This table holds calculated mean nearest-neighbour distance and density of states near the Fermi level for 12 crystals of space group Amm2. The method is r2SCAN, and the program is the unnamed code. Mean atomic masses are fixed by the formulas and need no calculation.

\begin{tabular}{lrrr}
\hline
crystal & mean nearest-neighbour distance (Å) & DOS within 0.2 eV of the Fermi level (states/eV per atom) & mean atomic mass (u) \\
\hline
Ta2NbN3 & 2.219 & 0.034 & 83 \\
TiNbSi4 & 2.505 & 0.387 & 42 \\
TiTaSi4 & 2.503 & 0.404 & 57 \\
ZrV3CN3 & 2.032 & 0.407 & 37 \\
ZrHf2TiN2 & 2.167 & 0.411 & 87 \\
Sr4Ga2PN & 2.777 & 0.416 & 67 \\
TiVSi4 & 2.468 & 0.445 & 35 \\
Pb4Bi2PN & 2.790 & 0.470 & 161 \\
V6BC3 & 2.087 & 0.483 & 35 \\
VW2N3 & 2.134 & 0.495 & 77 \\
TaNb2C3 & 2.264 & 0.771 & 67 \\
Y3Mg3Ag2Hg & 2.919 & 0.971 & 84 \\
\hline
\end{tabular}

The highest density of states near the Fermi level belongs to Y3Mg3Ag2Hg (0.971 states/eV per atom), the lowest to Ta2NbN3 (0.034 states/eV per atom). No clear link between mean atomic mass and density of states near the Fermi level appears here. Mean density of states near the Fermi level: 0.372 states/eV per atom for the 6 crystals that contain nitrogen, 0.577 states/eV per atom for the rest. For Ta2NbN3 and Y3Mg3Ag2Hg, mean atomic mass is nearly equal (83 u against 84 u), while density of states near the Fermi level differs clearly (0.034 states/eV per atom against 0.971 states/eV per atom).